# Crystals that contain oxygen: calculated volume per atom, effective electron mass, density and minimum direct gap

The table below lists the volume per atom, effective electron mass, density and minimum direct gap of 11 crystals that contain oxygen, all calculated with r2SCAN in VASP.

```
crystal	structure	volume per atom (Å³)	electron mass (mₑ)	density (g/cm³)	minimum direct gap (eV)
ZnCdSn4O10	Amm2	13.66	0.229	6.2	1.496
RbCdHCO3	P-6m2	14.40	0.363	4.3	1.581
Zr2Pb4Sb2O13	Imm2	14.57	0.366	7.9	2.551
MgZnSi2O6	Cm	9.71	0.386	4.1	2.467
Ag2CO3	P6_3/mmc	13.53	0.520	5.6	1.182
La2MgSiO6	P4/mmm	11.04	0.574	6.4	3.705
SiGeO4	Imm2	18.75	0.587	2.4	4.928
Zr2HfTiO8	C222	13.50	0.945	5.5	3.433
ZrHf3O8	R-3m	10.72	1.266	9.7	4.196
Sc2TaNbO8	Pnc2	11.58	1.574	5.9	3.514
BaZrAl2O6	R32	10.83	1.589	5.8	3.535
```

The minimum direct gap ranged from 1.182 eV for Ag2CO3 to 4.928 eV for SiGeO4, so these two crystals had the smallest and the largest minimum direct gap in the set. A larger minimum direct gap tended to go with a larger effective electron mass in this set.

Comparing SiGeO4 with Sc2TaNbO8 went against the tendency: the minimum direct gap of SiGeO4 was larger (4.928 eV against 3.514 eV), yet its effective electron mass was smaller (0.587 mₑ against 1.574 mₑ). RbCdHCO3 and Ag2CO3 were a further exception: RbCdHCO3 had the larger minimum direct gap of the two (1.581 eV against 1.182 eV), yet its effective electron mass was smaller than that of Ag2CO3 (0.363 mₑ against 0.520 mₑ).